Maximum zone-centre phonon frequency without LO shift, volume per atom and density for a set of crystals that contain nitrogen

Listed here are 11 crystals that contain nitrogen with their maximum zone-centre phonon frequency without LO shift, volume per atom and density, calculated with SevenNet-0+D3(BJ) in SevenNet.

| crystal | structure | max. phonon at Γ, no LO shift (cm⁻¹) | volume per atom (Å³) | density (g/cm³) |
|---|---|---|---|---|
| BN | zinc blende | 815 | 5.84 | 3.529 |
| Sc3Al2N5 | C2/m | 709 | 10.16 | 4.233 |
| Mg4Zr2SiSnN8 | P1 | 786 | 13.18 | 4.239 |
| Sc2AlN3 | I4/mmm | 718 | 10.33 | 4.257 |
| Zn2NCl | P3m1 | 542 | 17.05 | 4.388 |
| Sc6GaN7 | Immm | 686 | 10.92 | 4.752 |
| MgSnN2 | R3m | 649 | 14.13 | 5.025 |
| Ga3AlN4 | P3m1 | 718 | 11.22 | 5.403 |
| Ti3InN | Pm-3m | 338 | 14.28 | 6.334 |
| YScInN3 | P3m1 | 546 | 12.68 | 6.344 |
| Th2SN2 | I4/mmm | 592 | 19.54 | 8.907 |

The volume per atom tends to fall as the maximum zone-centre phonon frequency without LO shift rises. Compare Mg4Zr2SiSnN8 and Sc3Al2N5. The maximum zone-centre phonon frequency without LO shift is 786 cm⁻¹ for Mg4Zr2SiSnN8 and 709 cm⁻¹ for Sc3Al2N5. The volume per atom of Mg4Zr2SiSnN8, 13.18 Å³, is nevertheless larger than that of Sc3Al2N5, 10.16 Å³. The highest maximum zone-centre phonon frequency without LO shift in the table is that of BN, 815 cm⁻¹. The lowest is that of Ti3InN, 338 cm⁻¹.